### Computed maximum gap near the Fermi level and change in volume per atom of point defects in crystals that contain sulfur

For 11 point defects in crystals that contain sulfur we compute the maximum gap near the Fermi level and change in volume per atom with rVV10 in the unnamed plane-wave code. The table gives the values.

```
crystal     crystal structure                                        defect  max. gap near the Fermi level (eV)  change in volume (%)
GeS                      Pnma                    Sn-doped, cell of 32 atoms                                1.31                  1.16
PdGeS3                   C2/m                    Si-doped, cell of 30 atoms                                1.01                 -0.64
S                      P3_221                    Li-doped, cell of 27 atoms                                0.95                 -0.98
SnS2                     R-3m                    Be-doped, cell of 36 atoms                                0.77                 -0.46
ZrS3                   P2_1/m  25% V, +2% biaxial strain in the (001) plane                                0.65                 -1.45
HfS2                CdI2 type                    Pd-doped, cell of 27 atoms                                0.61                 -1.55
MoS2                 P6_3/mmc                     V-doped, cell of 24 atoms                                0.55                 -0.93
Sb2S3                    Pnma                    Au-doped, cell of 40 atoms                                0.46                 -0.02
W2SeS3                   P3m1                     I-doped, cell of 24 atoms                                0.41                  3.76
GeSb4Te6S               P-3m1                    Hg-doped, cell of 48 atoms                                0.30                 -0.75
Sn2Sb2Te4S              P-3m1                    Hg-doped, cell of 36 atoms                                0.30                 -0.90
```

In this table the change in volume per atom and the maximum gap near the Fermi level show no clear relation. Averaging over the 3 crystals that contain antimony, we obtain a maximum gap near the Fermi level of 0.35 eV. The remaining crystals average 0.78 eV.